For 17 point defects in crystals that contain sulfur I give here the maximum gap near the Fermi level, distance to the site's neighbours and change in volume per atom. The values come from my own calculations with PBE, run in VASP.

| crystal | crystal structure | defect | max. gap near the Fermi level (eV) | mean distance to neighbours (Å) | change in volume (%) |
|---|---|---|---|---|---|
| MgHg4S5 | R3m | Sb-doped, cell of 30 atoms | 0.26 | 2.6455 | 0.8 |
| Cd3HgSe2S2 | Pmm2 | I-doped, cell of 32 atoms | 0.31 | 3.0703 | 2.7 |
| Ag4SeS | Amm2 | As-doped, cell of 24 atoms | 0.31 | 2.5716 | 1.7 |
| FeS2 | Pnnm | Br-doped, +2% biaxial strain in the (001) plane, cell of 24 atoms | 0.35 | 2.4342 | 1.2 |
| SnS2 | Fd-3m | N-doped, cell of 24 atoms | 0.54 | 2.2175 | -1.8 |
| Rb2MnS2 | Ibam | 25% Ba | 0.55 | 3.4749 | -4.8 |
| Mg2Hg2SeS3 | P3m1 | 12.5% Al | 0.65 | 2.3150 | -0.8 |
| HfSnS4 | Imma | Sb-doped, cell of 24 atoms | 0.66 | 2.4945 | 12.9 |
| EuPbS2 | R-3m | 25% Li | 0.68 | 2.9611 | -3.3 |
| Mg4Te2SeS | Pm | Bi-doped, cell of 32 atoms | 0.79 | 2.8855 | 2.0 |
| Hg3SeSBr2 | C2 | 16.7% Al | 0.92 | 2.2997 | 18.7 |
| Zn2CdS3 | P3m1 | Al-doped, cell of 36 atoms | 1.14 | 2.3234 | 1.3 |
| Zn6SeS5 | P3m1 | Al-doped, cell of 36 atoms | 1.24 | 2.3164 | 1.5 |
| MgCd3S4 | P-43m | Br-doped, cell of 32 atoms | 1.49 | 2.8753 | 2.8 |
| Zn5SeS4 | R3m | 20% Li | 1.67 | 2.5455 | -0.2 |
| Mg2Zn4SeS5 | P3m1 | Cl-doped, cell of 36 atoms | 1.82 | 2.6694 | 2.2 |
| ZnS | P6_3mc | Cd-doped, cell of 32 atoms | 1.93 | 2.5109 | 1.7 |

No crystal here exceeds the distance to the site's neighbours of Rb2MnS2 with 25% Ba, which is 3.4749 Å, and none falls below that of N-doped SnS2, which is 2.2175 Å. The distance to the site's neighbours does not follow the maximum gap near the Fermi level in any clear way here. The maximum gap near the Fermi level hardly differs between N-doped SnS2 (0.54 eV) and Rb2MnS2 with 25% Ba (0.55 eV), yet the distance to the site's neighbours does: 2.2175 Å against 3.4749 Å.